# Calculated lattice parameter a and lattice parameter b for a set of crystals of space group Pm that contain oxygen

The following table summarizes calculated lattice parameter a and lattice parameter b for 6 crystals of space group Pm that contain oxygen. The calculations employed vdW-DF-C09 as implemented in SIESTA.

```
crystal      a (Å)  b (Å)
HfTi2WO8    4.7182  3.008
TaNb2PO10   3.9845  3.741
TaNb2AsO10  3.9197  3.782
TaNb2SbO10  3.8948  3.862
TaSbO5      3.8942  3.838
TaNbO5      3.8441  3.863
```

Crystals with a larger lattice parameter a tend to have a smaller lattice parameter b. This tendency is not without exceptions. Although TaNb2SbO10 has the larger lattice parameter a (3.8948 Å against 3.8942 Å for TaSbO5), its lattice parameter b of 3.862 Å is larger than that of TaSbO5, 3.838 Å. Of all entries, HfTi2WO8 shows the largest lattice parameter a, 4.7182 Å, whereas the lattice parameter a of TaNbO5, 3.8441 Å, is the smallest.